Calculations with PET-OMAD-S in UPET 0.3.1 supplied the density and volume per atom for the 8 crystals that contain germanium listed here. The mean atomic mass in the table is not a result of the calculations. It follows directly from the chemical formula.

\begin{tabular}{lrrrr}
\hline
crystal & structure & mean atomic mass (u) & density (g/cm³) & volume per atom (Å³) \\
\hline
Mg4Si2GeSnN8 & P1 & 29 & 4.05 & 11.702 \\
Ge2SnN4 & Pm & 46 & 5.61 & 13.536 \\
V6GePb & P-6m2 & 73 & 8.47 & 14.350 \\
TiWGe & P-62m & 101 & 10.93 & 15.407 \\
TiMoGe2 & P-6m2 & 72 & 7.64 & 15.703 \\
PtGe2 & I4/mmm & 113 & 11.30 & 16.677 \\
Ge7C & C2/m & 65 & 5.48 & 19.698 \\
Sc2GeS4 & Cccm & 42 & 3.46 & 19.954 \\
\hline
\end{tabular}

The spread in density is bounded by Sc2GeS4, at 3.46 g/cm³, and PtGe2, at 11.30 g/cm³. Crystals with a higher mean atomic mass tend, on the whole, to have a higher density as well.

The tendency does not hold everywhere. For Ge7C, the mean atomic mass is 65 u, above the 46 u of Ge2SnN4, but the density of Ge7C, 5.48 g/cm³, is lower than that of Ge2SnN4, 5.61 g/cm³. A crystal's density is simply the average mass of its atoms divided by the volume each atom occupies. If the mass is given in u and the volume in Å³, a factor of 1.6605 converts the result to g/cm³.